Table of change in volume per atom, maximum gap near the Fermi level and distance to the site's neighbours for point defects in crystals that contain selenium

The table lists the change in volume per atom, maximum gap near the Fermi level and distance to the site's neighbours of 14 point defects in crystals that contain selenium, calculated with PBE+D3(BJ) in GPAW 26.7.0.

```
crystal   crystal structure                                                                defect  change in volume (%)  max. gap near the Fermi level (eV)  mean distance to neighbours (Å)
W2Se3S               Pmn2_1                                                              16.7% Sb                 2.353                               0.480                            2.822
Ga4Se3S                  Pm                                             I-doped, cell of 32 atoms                 1.628                               0.831                            2.791
W2TeSe3              Pmn2_1                                                               8.33% I                 1.319                               0.519                            2.797
WMoSeS3                P3m1                                                              16.7% Bi                 1.161                               0.490                            2.903
WMoTeSe3               P3m1                                            Bi-doped, cell of 36 atoms                 1.048                               0.320                            2.876
WMoSe4                P-6m2                     25% Cl, +0.75% biaxial strain in the (0001) plane                 0.958                               0.420                            2.600
Se                   P3_221                                                              1.85% Te                 0.895                               0.394                            2.623
Mo4Se7S                P3m1                                                              8.33% Nb                 0.241                               0.320                            2.556
GaSe                    R3m                    3.85% Br, −1.5% biaxial strain in the (0001) plane                −0.189                               1.076                            2.631
Ga2TeSe                 R3m                                            Cd-doped, cell of 28 atoms                −0.323                               0.268                            2.653
W2SeS3                 P3m1                                                               8.33% P                −0.622                               0.443                            2.408
WTeSe                P6_3mc                                            Cl-doped, cell of 24 atoms                −0.884                               0.607                            2.505
GaInTeSe                R3m  Sb-doped, −2.4% biaxial strain in the (0001) plane, cell of 28 atoms                −1.356                               0.415                            2.758
SnSeS                    Cm                                            Ga-doped, cell of 24 atoms                −4.196                               0.519                            2.543
```

The largest maximum gap near the Fermi level in the table belongs to GaSe with 3.85% Br (1.076 eV), the smallest maximum gap near the Fermi level to Cd-doped Ga2TeSe (0.268 eV). The values of maximum gap near the Fermi level scatter without a clear dependence on change in volume per atom. The mean maximum gap near the Fermi level is 0.647 eV among the 4 crystals that contain gallium and 0.451 eV among the rest.